The table lists the shear modulus and volume per atom of 10 crystals of space group Cmme, calculated with PET-OMAD-S in UPET.

```
crystal	shear modulus (GPa)	volume per atom (Å³)
YSc2AlN4	143.43	11.4
YSc2InN4	119.18	12.3
Hf4CN2	124.36	13.3
TiWSi4	98.30	13.6
NbMoSi4	130.12	13.8
NbWSi4	135.21	13.9
ZrMoSi4	80.76	14.7
Sc2GeS4	45.10	19.9
Mg3SbP	20.24	24.4
Sc2GeTe4	29.98	27.9
```

Values of volume per atom range from 11.4 Å³ for YSc2AlN4 to 27.9 Å³ for Sc2GeTe4. Across the table, a higher shear modulus generally occurs with a smaller volume per atom. Compared with YSc2InN4, NbWSi4 has a higher shear modulus (135.21 GPa versus 119.18 GPa) and yet a larger volume per atom (13.9 Å³ versus 12.3 Å³).